## A data brief on crystals of four elements: densities

The densities shown for the following 9 crystals of four elements were obtained by calculation, with PBE0+SOC as the method and the unnamed code as the code. The column for mean atomic mass needs no calculation, since the formula determines it.

```
crystal     structure  mean atomic mass (u)  density (g/cm³)
AlGaIn2Sb4        R3m                101.67            5.288
AlGaIn2P4         R3m                 56.28            4.075
Zn3Cd2SeS4      I-4m2                 62.82            4.623
AlGaIn2N4         R3m                 47.80            6.058
AlGaIn2As4        R3m                 78.25            5.084
Zn3Hg2SeS4      I-4m2                 80.45            5.899
Mg2Zn3SeS4      I-4m2                 45.20            3.473
LiLuRhSb        F-43m                101.64            9.735
NaLuRhSb        F-43m                105.66            9.294
```

In most cases, a crystal whose mean atomic mass is higher also has a higher density. The trend does not hold for AlGaIn2As4 and AlGaIn2N4. Although AlGaIn2As4 has a higher mean atomic mass (78.25 u versus 47.80 u), its density is lower, at 5.084 g/cm³ compared with 6.058 g/cm³. AlGaIn2As4 has heavier atoms than AlGaIn2N4, yet it is less dense. This is explained by its volume per atom of 25.56 Å³, compared with 13.10 Å³, as density is mass over volume per atom. At 9.735 g/cm³, the density of LiLuRhSb is the highest in the set. At the other end is Mg2Zn3SeS4, with 3.473 g/cm³. The mean atomic mass of AlGaIn2Sb4, 101.67 u, is close to the 101.64 u of LiLuRhSb. Their values of the density are well apart, 5.288 g/cm³ and 9.735 g/cm³.